The table lists density and shortest interatomic distance for 14 crystals that contain iron, calculated with PBE in the unnamed code. Mean atomic mass is listed for reference. It is determined by the formula and not by the calculations.

\begin{tabular}{lrrr}
\hline
crystal & density (g/cm³) & shortest distance (Å) & mean atomic mass (u) \\
\hline
FeBr3 (ReO3 type) & 3.77 & 2.534 & 74 \\
FeS2 (Pnnm) & 4.90 & 2.226 & 40 \\
FeS2 (Pa-3) & 5.05 & 2.197 & 40 \\
AlFe (CsCl type) & 5.79 & 2.490 & 41 \\
FeO (rock salt) & 5.96 & 2.155 & 36 \\
Fe2O3 (corundum) & 6.06 & 1.895 & 32 \\
LaFePO (P4/nmm) & 6.10 & 2.229 & 60 \\
FeSi (P2\_13) & 6.34 & 2.275 & 42 \\
Fe2Si (P-3m1) & 7.19 & 2.367 & 47 \\
Fe4N (Pm-3m) & 7.27 & 1.893 & 47 \\
FeCo (CsCl type) & 8.28 & 2.464 & 57 \\
FeGe (P2\_13) & 8.43 & 2.367 & 64 \\
FeNi3 (Cu3Au type) & 8.65 & 2.506 & 58 \\
FePt (P4/mmm) & 14.85 & 2.696 & 125 \\
\hline
\end{tabular}

Of all entries, FePt has the largest shortest interatomic distance, 2.696 Å, and Fe4N the smallest, 1.893 Å. Crystals with a higher mean atomic mass mostly have a larger shortest interatomic distance as well. LaFePO and AlFe deviate from this tendency. LaFePO has the higher mean atomic mass of the two (60 u against 41 u), yet its shortest interatomic distance is smaller than that of AlFe (2.229 Å against 2.490 Å). Mean shortest interatomic distance: 2.093 Å for the 3 crystals that contain oxygen, 2.365 Å for the remaining crystals. PBE usually overestimates volumes slightly, so the densities come out slightly low.